This section collects change in volume per atom and distance to the site's neighbours for 14 point defects in crystals that contain zinc. All values are my own Stillinger-Weber results from LAMMPS.

```
crystal     crystal structure                      defect  change in volume (%)  mean distance to neighbours (Å)
Zn4CdTe4Se               Imm2  Hg-doped, cell of 50 atoms                  0.00                           2.7053
Zn6Te5S                    Cm  Cd-doped, cell of 36 atoms                  1.07                           2.7557
ZnS                  wurtzite                    12.5% Te                  6.33                           2.5598
Zn3CdTeSe3               Pmm2   S-doped, cell of 32 atoms                 -0.66                           2.4665
Zn2CdS3                    R3  Hg-doped, cell of 24 atoms                  1.76                           2.4983
Zn3HgSe2S2               Pmm2  Te-doped, cell of 32 atoms                  2.25                           2.6017
Zn2Hg2SeS3               P3m1  Cd-doped, cell of 48 atoms                  0.90                           2.5595
Zn3SeS2                  Imm2  Cd-doped, cell of 30 atoms                  1.29                           2.5231
ZnCd3Se4                P-43m   S-doped, cell of 32 atoms                 -0.71                           2.5097
ZnTe                 wurtzite  Hg-doped, cell of 36 atoms                  0.97                           2.7615
Zn3CdS4                 P-43m  Hg-doped, cell of 32 atoms                  1.29                           2.5090
ZnHg2Te3                 Imm2  Cd-doped, cell of 30 atoms                  1.24                           2.7921
Zn5CdTe6                   Cm   S-doped, cell of 24 atoms                 -2.88                           2.4237
Zn3Hg2Se5                 R3m  Cd-doped, cell of 30 atoms                  1.32                           2.6075
```

The distance to the site's neighbours and the change in volume per atom do not follow each other in any clear way here.